I computed the minimum direct gaps for 14 crystals of space group P4/mmm that contain oxygen with HSE06, using VASP, and collect the results in the following table. The geometries come from a prior relaxation with LDA. The column of mean atomic mass needs no calculation, since the formula determines it.

```
crystal,minimum direct gap (eV),mean atomic mass (u)
BaCaTi2O6,3.65,36.9
Sr2ZrSnO6,5.81,48.1
Ba2ZrTiO6,3.53,51.0
ZrHf2Pb3O9,3.52,80.9
HfTiPb2O6,2.82,73.7
TiCl2O,2.60,33.7
TiOF2,3.82,25.5
BaCaHf2O6,5.57,63.0
TiSnPb2O6,3.03,67.7
TiBr2O,1.65,55.9
NaLaTi2O6,3.66,35.4
KLaTi2O6,3.60,37.0
MgZnO2,4.98,30.4
Sr2HfSnO6,5.13,56.8
```

No clear tendency links the minimum direct gap to the mean atomic mass among these crystals. Of the crystals in the table, 9 contain titanium. Their mean minimum direct gap is 3.15 eV, against 5.00 eV for the remaining ones. The minimum direct gap ranges from 1.65 eV for TiBr2O up to 5.81 eV for Sr2ZrSnO6. For TiBr2O the mean atomic mass is 55.9 u, for Sr2HfSnO6 it is 56.8 u, nearly the same value. The minimum direct gap, in contrast, is 1.65 eV for TiBr2O and 5.13 eV for Sr2HfSnO6.